Results for crystals that contain oxygen: maximum zone-centre phonon frequency without LO shift, formation energy, volume per atom and minimum optical phonon frequency

The following 10 crystals that contain oxygen were calculated with MACE-MPA-0 in MACE. The table gives their maximum zone-centre phonon frequency without LO shift, formation energy, volume per atom and minimum optical phonon frequency.

```
crystal      structure  max. phonon at Γ, no LO shift (cm⁻¹)  formation energy (eV/atom)  volume per atom (Å³)  min. optical phonon at Γ (cm⁻¹)
PbO2            rutile                                   600                     −1.0011                14.865                             67.4
Li2PbO3         Cmc2_1                                   585                     −1.5407                12.991                             75.7
Cd4B3SbO10          Cm                                  1292                     −1.8259                12.795                             53.3
Zn6Al3GaO12         Cm                                   741                     −2.0894                11.089                             64.4
ScInO3            C2/m                                   617                     −2.6473                13.037                             46.3
BaCaNb2O6        Fm-3m                                   681                     −2.8456                13.729                           −151.8
Zr3GeO8           Amm2                                   742                     −2.9635                11.499                            −40.4
Zr2HfSnO8        P-4m2                                   640                     −3.0763                11.653                            −82.1
NaLaZr2O6           Cm                                   775                     −3.2664                14.602                            −27.4
RbLaHf2O6       P4/mmm                                   769                     −3.4258                14.168                            −75.5
```

Across the table, Li2PbO3 is at the top end of the minimum optical phonon frequency range with 75.7 cm⁻¹, and BaCaNb2O6 is at the bottom end with −151.8 cm⁻¹. There is a positive tendency: where the formation energy is higher, the minimum optical phonon frequency is usually higher. Compare BaCaNb2O6 and NaLaZr2O6: the formation energy is −2.8456 eV/atom for BaCaNb2O6 and −3.2664 eV/atom for NaLaZr2O6, so BaCaNb2O6 has the higher formation energy. Its minimum optical phonon frequency is nevertheless lower, at −151.8 cm⁻¹ against −27.4 cm⁻¹.

In the phonon frequency table, a negative value stands for an imaginary frequency, which indicates that the structure is unstable as given.